**Calculated volume per atom and density of crystals of space group R3m that contain phosphorus**

For 6 crystals of space group R3m that contain phosphorus, the volume per atom and density listed here come from calculations with MS2, carried out in GPAW 26.7.0.

\begin{tabular}{lrr}
\hline
crystal & volume per atom (Å³) & density (g/cm³) \\
\hline
GaInP2 & 23.116 & 4.427 \\
AlInP2 & 22.944 & 3.687 \\
Al2AsP & 21.707 & 3.057 \\
GaAlP2 & 20.616 & 3.195 \\
Al2PN & 15.067 & 2.726 \\
B2PN & 8.743 & 3.162 \\
\hline
\end{tabular}

The density spans a range from 2.726 g/cm³ for Al2PN up to 4.427 g/cm³ for GaInP2. There is a general trend linking the two properties. Crystals whose density is higher mostly have a volume per atom that is larger too. The trend does not always hold. GaAlP2 has a higher density than Al2AsP (3.195 g/cm³ against 3.057 g/cm³), yet its volume per atom is smaller: 20.616 Å³ compared with 21.707 Å³. A handy rule links these quantities: density equals mean atomic mass over volume per atom. Taking the mass in u and the volume in Å³, a factor of 1.6605 converts the result to g/cm³. With a density of 3.195 g/cm³ for GaAlP2 and 3.162 g/cm³ for B2PN, the two crystals are nearly matched, but their volume per atom is not, at 20.616 Å³ and 8.743 Å³.